Results for crystals of space group F-43m that contain palladium: Fermi velocity, lattice parameter a and minimum optical phonon frequency

For 7 crystals of space group F-43m that contain palladium, the Fermi velocity, lattice parameter a and minimum optical phonon frequency were calculated with PBEsol using the unnamed plane-wave code, and the table gives the results. The mean atomic mass comes from the chemical formula, not from the calculations.

| crystal | mean Fermi velocity (×10⁵ m/s) | mean atomic mass (u) | a (Å) | min. optical phonon at Γ (cm⁻¹) |
|---|---|---|---|---|
| MnFePdSi | 4.20 | 61.32 | 5.81 | 213.5 |
| MnInAgPd | 6.57 | 96.01 | 6.40 | 108.3 |
| InFeAgPd | 4.11 | 96.24 | 6.34 | 113.9 |
| InCuAgPd | 11.11 | 98.16 | 6.31 | 119.8 |
| ScInPdPt | 6.66 | 115.32 | 6.49 | 84.4 |
| InAgPdRe | 4.04 | 128.83 | 6.42 | 104.3 |
| AgAu2Pd | 9.31 | 152.06 | 6.39 | 109.4 |

Sorted by the minimum optical phonon frequency, the crystals stand in exactly the reverse order of their lattice parameter a. ScInPdPt has the largest lattice parameter a, 6.49 Å, while MnFePdSi has the smallest, 5.81 Å.